The band gaps of crystals that contain arsenic from calculation

I calculated the band gaps of 8 crystals that contain arsenic with HSE06, using VASP 6.6.1, and collect the results in the table below. The structures used here had been relaxed with PBEsol in advance. Unlike the other columns, the mean atomic mass is not a result of the calculations but is fixed by the formula.

```
crystal     structure  mean atomic mass (u)  band gap (eV)
GaBiAsP          Pmm2                  96.1            0.0
SrTaNiAs2       I-4m2                  95.4            0.0
CsMnAs         P4/nmm                  87.6            0.0
TaPb2AsO6        Pmm2                  76.6            0.3
NiAs2            C2/c                  69.5            1.0
Ga2In2AsP3        R3m                  67.1            1.0
Al4SbAs3        P-43m                  56.8            1.4
Ga4AsP3           R3m                  55.8            2.0
```

The mean atomic mass and the band gap broadly run against each other in this table. A higher mean atomic mass usually comes with a smaller band gap.